### Calculated electron affinity and minimum direct gap for films with (110) faces

We calculate the electron affinity and minimum direct gap of 9 films with (110) faces with PBE+D3(BJ), using SIESTA, and collect the results below. Before these runs, PBEsol relaxes each crystal structure.

```json
[
  {"crystal": "GaAlN2(110)", "crystal structure": "P4/mmm", "film": "12.4 Å", "electron affinity (eV)": 3.40, "minimum direct gap (eV)": 1.569},
  {"crystal": "In5Sb3P2(110)", "crystal structure": "–", "film": "12 Å, P at the surface", "electron affinity (eV)": 4.24, "minimum direct gap (eV)": 0.399},
  {"crystal": "In5Bi2Sb3(110)", "crystal structure": "–", "film": "12 Å, Bi at the surface", "electron affinity (eV)": 3.38, "minimum direct gap (eV)": 0.609},
  {"crystal": "In2AsP(110)", "crystal structure": "I-42d", "film": "8.5 Å", "electron affinity (eV)": 3.76, "minimum direct gap (eV)": 1.245},
  {"crystal": "InSb(110)", "crystal structure": "–", "film": "12 Å, Sb at the surface", "electron affinity (eV)": 3.70, "minimum direct gap (eV)": 0.735},
  {"crystal": "In5Sb3As2(110)", "crystal structure": "–", "film": "12 Å, As at the surface", "electron affinity (eV)": 4.00, "minimum direct gap (eV)": 0.550},
  {"crystal": "KNaSe(110)", "crystal structure": "half-Heusler", "film": "5.2 Å", "electron affinity (eV)": 0.97, "minimum direct gap (eV)": 2.416},
  {"crystal": "C(110)", "crystal structure": "diamond", "film": "3.8 Å, H-capped", "electron affinity (eV)": 0.32, "minimum direct gap (eV)": 3.658},
  {"crystal": "MgCdSe2(110)", "crystal structure": "I-42d", "film": "8.5 Å", "electron affinity (eV)": 3.82, "minimum direct gap (eV)": 2.270}
]
```

In5Sb3P2(110) has the largest electron affinity in the table, at 4.24 eV, and C(110) the smallest, at 0.32 eV. In general, where the electron affinity is larger, the minimum direct gap is smaller. The trend fails for MgCdSe2(110) against In5Bi2Sb3(110): MgCdSe2(110) leads in electron affinity (3.82 eV against 3.38 eV), but its minimum direct gap is larger (2.270 eV against 0.609 eV). Crystals that contain indium, 5 in all, average 3.82 eV in electron affinity, against 2.13 eV for the remainder.